Calculated values (PET-MAD-S 1.6, UPET 0.3.1) of the formation energy, elastic constant C11, shear modulus and elastic constant C33 are listed for 8 crystals of space group P-4m2.

<table>
<tr><th>crystal</th><th>formation energy (eV/atom)</th><th>C11 (GPa)</th><th>shear modulus (GPa)</th><th>C33 (GPa)</th></tr>
<tr><td>Pb3C</td><td>0.82</td><td>43.18</td><td>4</td><td>77.7</td></tr>
<tr><td>SiSn2Pb</td><td>0.19</td><td>75.08</td><td>20</td><td>59.0</td></tr>
<tr><td>Al3Ga3Cd2</td><td>0.14</td><td>94.76</td><td>13</td><td>96.3</td></tr>
<tr><td>Nb2CuAuSi4</td><td>-0.36</td><td>244.20</td><td>81</td><td>218.3</td></tr>
<tr><td>NaHfCuN2</td><td>-0.70</td><td>162.80</td><td>28</td><td>90.7</td></tr>
<tr><td>Cd4TeSeS2</td><td>-0.73</td><td>77.83</td><td>16</td><td>61.1</td></tr>
<tr><td>YGaN2</td><td>-1.01</td><td>236.42</td><td>43</td><td>156.9</td></tr>
<tr><td>ZrHfN2F2</td><td>-2.61</td><td>318.96</td><td>73</td><td>453.5</td></tr>
</table>

- Crystals with a higher formation energy mostly have a lower elastic constant C11.
- Counterexample: Nb2CuAuSi4 and Cd4TeSeS2. Formation energy: -0.36 eV/atom and -0.73 eV/atom. Elastic constant C11: 244.20 GPa and 77.83 GPa. So Nb2CuAuSi4 has the higher formation energy and yet the higher elastic constant C11.
- Mean formation energy: -1.44 eV/atom for the 3 crystals that contain nitrogen, 0.01 eV/atom for the rest.
- The highest formation energy belongs to Pb3C, at 0.82 eV/atom. The lowest belongs to ZrHfN2F2, at -2.61 eV/atom.

Whether each of these crystals can actually be made is not established by the calculations, and some are known only on paper.